## Crystals that contain iron: net spin moments per atom from calculations

What you see in the table are the net spin moments per atom of 11 crystals that contain iron, calculated with r2SCAN using VASP. The crystal structures were relaxed beforehand with PBEsol, and these calculations start from those structures. The mean atomic mass is not a calculated result. It follows directly from the formula.

| crystal | mean atomic mass (u) | net moment per atom (μB) |
|---|---|---|
| FeCo (I4_1/amd) | 57.39 | 2.22 |
| Fe2NiPt (Pmmm) | 91.37 | 1.74 |
| FeCo2Ni4Cu (Pmm2) | 59.00 | 1.13 |
| Fe2CoPd (Cmmm) | 69.26 | 1.99 |
| FeNi6Sb (P4/mmm) | 66.22 | 0.74 |
| Fe7Co5Ni2 (P2/m) | 57.35 | 2.22 |
| FeAs (NiAs type) | 65.38 | 0.72 |
| FeCoNiPt (P2/m) | 92.14 | 1.47 |
| FeNiPd2 (P2/m) | 81.84 | 1.14 |
| MnFe7Ni5Pt (P4mm) | 66.74 | 1.89 |
| VFeC (P3m1) | 39.60 | 0.61 |

If you look for a relation between the net spin moment per atom and the mean atomic mass here, you won't find a clear one. Take FeCo2Ni4Cu and FeNiPd2, with net spin moment per atom values of 1.13 μB and 1.14 μB. Those are nearly the same, but the mean atomic mass comes out as 59.00 u for FeCo2Ni4Cu and 81.84 u for FeNiPd2.